Crystals that contain oxygen: minimum direct gap, effective electron mass and minimum optical phonon frequency

The table below lists the minimum direct gap, effective electron mass and minimum optical phonon frequency of 10 crystals that contain oxygen. All values were calculated with PBE+U in SIESTA 5.4.2.

```
crystal           structure  minimum direct gap (eV)  electron mass (mₑ)  min. optical phonon at Γ (cm⁻¹)
TiSiO4                 Cmmm                     1.40                0.87                            153.8
MgTiO3     cubic perovskite                     2.20                0.30                           -215.4
MgTiO3                  R3c                     3.60                1.76                            235.4
HfTiPb2O6             Fm-3m                     2.53                0.28                           -118.3
K2TaSbO6              Fm-3m                     1.75                0.34                            120.9
LiCoSeO                 R3m                     1.73                2.74                            197.3
CuPb2BrO2              R-3m                     2.06                0.56                             28.9
SrCaSn2O6              Imm2                     1.65                0.36                            -80.5
ZrGeO4                 Cmmm                     1.03                0.32                            118.2
SrCaHf2O6              Imm2                     4.10                0.66                             34.0
```

- The minimum optical phonon frequency is highest for MgTiO3 (R3c) (235.4 cm⁻¹) and lowest for MgTiO3 (cubic perovskite) (-215.4 cm⁻¹).
- The effective electron mass and the minimum optical phonon frequency tend to go together in this table: a larger effective electron mass usually comes with a higher minimum optical phonon frequency.
- Compare CuPb2BrO2 with K2TaSbO6. Although CuPb2BrO2 has the larger effective electron mass (0.56 mₑ versus 0.34 mₑ), its minimum optical phonon frequency of 28.9 cm⁻¹ is lower than the 120.9 cm⁻¹ of K2TaSbO6.

A word on the phonon frequencies listed here: by convention a negative value stands for an imaginary frequency, and any such value shows that the structure is unstable in this form.